## Record of density and mean nearest-neighbour distance for crystals that contain arsenic

Calculated values of density and mean nearest-neighbour distance for 9 crystals that contain arsenic are given below. All runs used PET-MAD-S 1.6 in UPET.

<table>
<tr><th>crystal</th><th>density (g/cm³)</th><th>mean nearest-neighbour distance (Å)</th></tr>
<tr><td>Al2In2SbAs5 (R3m)</td><td>4.771</td><td>2.566</td></tr>
<tr><td>CoAuAs2 (P-3m1)</td><td>10.109</td><td>2.455</td></tr>
<tr><td>Cs2AuAsI6 (P4/mmm)</td><td>5.421</td><td>3.126</td></tr>
<tr><td>Al2In6SbAsP6 (Cm)</td><td>4.560</td><td>2.468</td></tr>
<tr><td>In5As2P3 (C2)</td><td>5.069</td><td>2.574</td></tr>
<tr><td>Ta2Nb3As5 (C2/m)</td><td>8.946</td><td>2.607</td></tr>
<tr><td>Mg2ZnAs2P4 (P-42m)</td><td>3.359</td><td>2.475</td></tr>
<tr><td>AlIn4As2P3 (Cm)</td><td>4.714</td><td>2.531</td></tr>
<tr><td>LuScAs2O8 (I-4m2)</td><td>5.702</td><td>1.772</td></tr>
</table>

The density was highest for CoAuAs2 (10.109 g/cm³) and lowest for Mg2ZnAs2P4 (3.359 g/cm³). No clear tendency linked the density to the mean nearest-neighbour distance among these crystals.

Whether every one of these crystals can actually be made was not settled by the calculations, and some are known only on paper.